### Computed lattice parameter c and elastic constant C33 of crystals with the wurtzite structure

The following data cover 7 crystals with the wurtzite structure. For each, the table gives the lattice parameter c and elastic constant C33, calculated with SevenNet-l3i5 in SevenNet.

| crystal | c (Å) | C33 (GPa) |
|---|---|---|
| SiC | 5.07 | 459.6 |
| AlN | 5.01 | 347.6 |
| InP | 6.89 | 109.3 |
| GeSn | 7.11 | 88.8 |
| CdSe | 7.18 | 72.7 |
| CuCl | 6.26 | 71.4 |
| MgTe | 7.48 | 49.2 |

Broadly, the elastic constant C33 moves against the lattice parameter c: a larger lattice parameter c mostly goes with a lower elastic constant C33. One exception is GeSn. Its lattice parameter c is larger than that of CuCl (7.11 Å against 6.26 Å), yet its elastic constant C33 is higher (88.8 GPa against 71.4 GPa). Among these crystals the elastic constant C33 is highest for SiC and lowest for MgTe, with values of 459.6 GPa and 49.2 GPa.